# Computed maximum atomic spin moment, maximum gap near the Fermi level, change in volume per atom and distance to the site's neighbours for a set of point defects in crystals that contain silicon

Each of the 7 point defects in crystals that contain silicon in this table has its maximum atomic spin moment, maximum gap near the Fermi level, change in volume per atom and distance to the site's neighbours from an r2SCAN calculation run in VASP.

| crystal | crystal structure | defect | max. spin moment of an atom (μB) | max. gap near the Fermi level (eV) | change in volume (%) | mean distance to neighbours (Å) |
|---|---|---|---|---|---|---|
| TiSiO4 | F-43m | Nb-doped, cell of 24 atoms | 0.6 | 4.33 | 2.42 | 1.8837 |
| LaScSi2O7 | C2 | 4.76% N | 0.6 | 2.58 | 0.92 | 1.7067 |
| SiGeO4 | Cm | 16.7% B | 0.4 | 4.47 | −4.42 | 1.4619 |
| TiSi2GeO8 | Immm | P-doped, cell of 36 atoms | 0.4 | 0.23 | 5.28 | 2.1612 |
| Si2GeN4 | Imma | C-doped, cell of 28 atoms | 0.3 | 0.97 | 1.18 | 1.9442 |
| SiCO4 | I4_1md | P-doped, cell of 24 atoms | 0.3 | 1.72 | 3.62 | 1.5918 |
| Si3GeO8 | Cmmm | Bi-doped, cell of 48 atoms | 0.2 | 2.03 | 5.39 | 2.1050 |

Across the table, maximum gaps near the Fermi level run from 0.23 eV for P-doped TiSi2GeO8 to 4.47 eV for SiGeO4 with 16.7% B. In most rows, distance to the site's neighbours and maximum gap near the Fermi level pull in opposite directions: a larger distance to the site's neighbours usually comes with a smaller maximum gap near the Fermi level. One pair that goes against it is Nb-doped TiSiO4 and P-doped SiCO4. Although Nb-doped TiSiO4 has the larger distance to the site's neighbours, 1.8837 Å compared with 1.5918 Å, its maximum gap near the Fermi level of 4.33 eV is larger than the 1.72 eV of P-doped SiCO4.